### Table of density and maximum atomic spin moment for crystals of four elements

I calculated the density and maximum atomic spin moment of 7 crystals of four elements with PBEsol, using VASP 6.6.1, and collected the results in the table below.

| crystal | density (g/cm³) | max. spin moment of an atom (μB) |
|---|---|---|
| ZnCuSn4O10 (Amm2) | 6.02 | 0.6 |
| KHf2TiO6 (Amm2) | 6.64 | 0.9 |
| MnFeW2Si4 (Pmm2) | 9.46 | 1.1 |
| TiCo2BiO6 (R3) | 7.35 | 2.3 |
| Mn2Fe2CoNi (P4mm) | 8.55 | 3.0 |
| MnFe2Ni2Pt3 (Cmmm) | 14.06 | 3.2 |
| NaFeSn2O6 (C2/c) | 4.92 | 4.0 |

The maximum atomic spin moment and the density appear unrelated in this set of crystals. I split the table into the 4 crystals that contain oxygen and the others. The mean density is 6.23 g/cm³ for the first group and 10.69 g/cm³ for the second. Of all the crystals here, MnFe2Ni2Pt3 has the highest density (14.06 g/cm³) and NaFeSn2O6 the lowest density (4.92 g/cm³).